# Calculated formation energy and band gap of crystals of space group I4/mmm that contain fluorine

For 9 crystals of space group I4/mmm that contain fluorine, we collect here the formation energy and band gap as calculated with PBE using VASP.

```
crystal,formation energy (eV/atom),band gap (eV)
Cd2PbF6,-2.24,2.59
Cs2AuF4,-1.95,0.00
ScAg3Cl4F2,-1.44,2.63
Cd3Cl4F2,-1.35,2.46
Cs2CdCl2F2,-2.03,3.43
Cs2AgF4,-2.10,0.00
Li2AgF3,-2.14,1.13
Li2AuF3,-1.87,0.00
Li3AuF4,-2.10,0.00
```

No obvious connection between the band gap and the formation energy emerges from these values. Cd2PbF6 and ScAg3Cl4F2 have nearly the same band gap (2.59 eV and 2.63 eV), yet their formation energy values differ clearly, at −2.24 eV/atom and −1.44 eV/atom.

At one end of the range sits Cd3Cl4F2, with a formation energy of −1.35 eV/atom. At the other end is Cd2PbF6, with −2.24 eV/atom. The mean formation energy is −1.61 eV/atom among the 3 crystals that contain chlorine and −2.07 eV/atom among the rest.